Computed distance to the site's neighbours, maximum gap near the Fermi level and change in volume per atom of selected point defects in crystals that contain lead

The table below gives the distance to the site's neighbours, maximum gap near the Fermi level and change in volume per atom of 8 point defects in crystals that contain lead, which I calculated with r2SCAN in VASP 6.6.1.

| crystal | crystal structure | defect | mean distance to neighbours (Å) | max. gap near the Fermi level (eV) | change in volume (%) |
|---|---|---|---|---|---|
| Pb4Se3S | P4/mmm | 6.25% Au | 2.9940 | 0.63 | -1.01 |
| Ba2ZrPbO6 | I4/m | 16.7% N | 2.1778 | 1.10 | 2.36 |
| SnPbTeSe | R3m | 14.3% Cl | 3.2274 | 0.56 | 2.24 |
| Pb8SeS7 | P2/m | 6.25% Sb | 2.8973 | 0.77 | 0.25 |
| Ca3PbO | Pm-3m | Cl-doped, cell of 35 atoms | 2.6793 | 0.22 | 3.96 |
| Pb2SeS | C2/m | 12.5% Al | 2.6291 | 0.78 | -4.02 |
| SnPb4Te5 | R-3m | In-doped, cell of 30 atoms | 3.2079 | 0.49 | -0.97 |
| PbF2 | fluorite | Ba-doped, cell of 24 atoms | 2.6404 | 5.12 | 1.68 |

On the whole, the distance to the site's neighbours falls as the maximum gap near the Fermi level rises, though not for every pair. Pb4Se3S with 6.25% Au and Cl-doped Ca3PbO go against this: Pb4Se3S with 6.25% Au has the larger maximum gap near the Fermi level of the two (0.63 eV against 0.22 eV), yet its distance to the site's neighbours is larger (2.9940 Å against 2.6793 Å). At the top end of distance to the site's neighbours is SnPbTeSe with 14.3% Cl with 3.2274 Å. At the bottom end is Ba2ZrPbO6 with 16.7% N with 2.1778 Å.